**Calculated distance to the site's neighbours and substitution energy of bismuth-doped crystals that contain germanium**

Each row gives the calculated distance to the site's neighbours and substitution energy for one of 12 bismuth-doped crystals that contain germanium. The calculations used PBEsol, run in GPAW 26.7.0.

```json
[
  {"crystal": "Si2GeSn", "crystal structure": "P-4m2", "defect": "Bi-doped, cell of 32 atoms", "mean distance to neighbours (Å)": 2.71, "substitution energy (eV)": 1.21},
  {"crystal": "Si3Ge4Sn", "crystal structure": "Cm", "defect": "Bi-doped, cell of 32 atoms", "mean distance to neighbours (Å)": 2.70, "substitution energy (eV)": 1.22},
  {"crystal": "SiGe", "crystal structure": "wurtzite", "defect": "Bi-doped, cell of 36 atoms", "mean distance to neighbours (Å)": 2.65, "substitution energy (eV)": 1.51},
  {"crystal": "Si3Ge2SnC2", "crystal structure": "R3m", "defect": "Bi-doped, cell of 32 atoms", "mean distance to neighbours (Å)": 2.33, "substitution energy (eV)": 1.86},
  {"crystal": "WGe2", "crystal structure": "I4/mmm", "defect": "Bi-doped, cell of 27 atoms", "mean distance to neighbours (Å)": 2.81, "substitution energy (eV)": 2.55},
  {"crystal": "GePb", "crystal structure": "P3m1", "defect": "Bi-doped, cell of 24 atoms", "mean distance to neighbours (Å)": 3.56, "substitution energy (eV)": 0.22},
  {"crystal": "Ge2TeSe", "crystal structure": "R3m", "defect": "Bi-doped, cell of 32 atoms", "mean distance to neighbours (Å)": 2.92, "substitution energy (eV)": 0.91},
  {"crystal": "SiGeSn", "crystal structure": "P3m1", "defect": "Bi-doped, cell of 24 atoms", "mean distance to neighbours (Å)": 2.81, "substitution energy (eV)": 0.73},
  {"crystal": "Ge3Sn3N8", "crystal structure": "R-3m", "defect": "Bi-doped, cell of 28 atoms", "mean distance to neighbours (Å)": 2.25, "substitution energy (eV)": 3.08},
  {"crystal": "Si2GeC", "crystal structure": "P3m1", "defect": "Bi-doped, cell of 36 atoms", "mean distance to neighbours (Å)": 2.57, "substitution energy (eV)": 2.39},
  {"crystal": "Ge3C", "crystal structure": "P3m1", "defect": "Bi-doped, cell of 32 atoms", "mean distance to neighbours (Å)": 2.72, "substitution energy (eV)": 1.59},
  {"crystal": "GeSb2Te3Se", "crystal structure": "–", "defect": "Bi-doped, sheet, cell of 28 atoms", "mean distance to neighbours (Å)": 2.81, "substitution energy (eV)": 1.01}
]
```

The substitution energy ranges from 0.22 eV for Bi-doped GePb to 3.08 eV for Bi-doped Ge3Sn3N8. A larger distance to the site's neighbours generally goes with a lower substitution energy. An exception is Bi-doped WGe2. With a larger distance to the site's neighbours than Bi-doped Si3Ge4Sn (2.81 Å and 2.70 Å), it has the higher substitution energy (2.55 eV and 1.22 eV).

The energies refer to neutral defects, with the pure elements as the source and sink of atoms.